For 8 crystals of three elements, the density and volume per atom given below were calculated with r2SCAN in VASP.

```
crystal	density (g/cm³)	volume per atom (Å³)
TaW14Mo (I-42m)	18.2	16.3
Nb12Bi3Sb (Fm-3)	10.2	19.0
CsHgF3 (cubic perovskite)	6.7	19.4
Zr2CoSi2 (C2/m)	6.2	15.9
In2SbAs (Pmn2_1)	5.6	31.8
Cu2AgBr3 (Cmcm)	5.1	25.7
Si3Ge4Sn (Pmm2)	4.5	22.9
HfTiBr6 (Fm-3m)	4.1	36.1
```

The lowest density, 4.1 g/cm³, belongs to HfTiBr6, and the highest, 18.2 g/cm³, to TaW14Mo. The density broadly decreases as the volume per atom increases across the table. One departure from this trend concerns Nb12Bi3Sb and Zr2CoSi2. Although the volume per atom of Nb12Bi3Sb is larger (19.0 Å³ versus 15.9 Å³), its density is higher (10.2 g/cm³ versus 6.2 g/cm³). The higher density of Nb12Bi3Sb relative to Zr2CoSi2, despite its larger volume per atom, follows from its heavier atoms: the mean atomic mass is 116 u for Nb12Bi3Sb and 60 u for Zr2CoSi2. As density is mean atomic mass divided by volume per atom, the heavier atoms decide the comparison.